### Table of lattice parameter c and mean nearest-neighbour distance for crystals of the WC type that contain phosphorus

Each row of the table is one of 10 crystals of the WC type that contain phosphorus. The columns hold lattice parameter c and mean nearest-neighbour distance. These were obtained from calculations with PBEsol in GPAW 26.7.0.

| crystal | c (Å) | mean nearest-neighbour distance (Å) |
|---|---|---|
| InP | 3.421 | 2.76 |
| CrP | 2.983 | 2.30 |
| TiP | 3.210 | 2.50 |
| SnP | 3.542 | 2.78 |
| WP | 3.196 | 2.45 |
| CoP | 2.475 | 2.27 |
| BP | 2.663 | 2.17 |
| MoP | 3.173 | 2.44 |
| NbP | 3.320 | 2.52 |
| GaP | 3.107 | 2.59 |

Sorting by lattice parameter c gives a rough picture of the mean nearest-neighbour distance. Crystals with a larger lattice parameter c mostly also have a larger mean nearest-neighbour distance. Compare TiP with GaP. The lattice parameter c is 3.210 Å for TiP and 3.107 Å for GaP, so it is larger for TiP. The mean nearest-neighbour distance is 2.50 Å for TiP and 2.59 Å for GaP, which is smaller for TiP. The series CrP 2.983 Å, MoP 3.173 Å, WP 3.196 Å replaces one element by the next one down its group. Each step raises the lattice parameter c.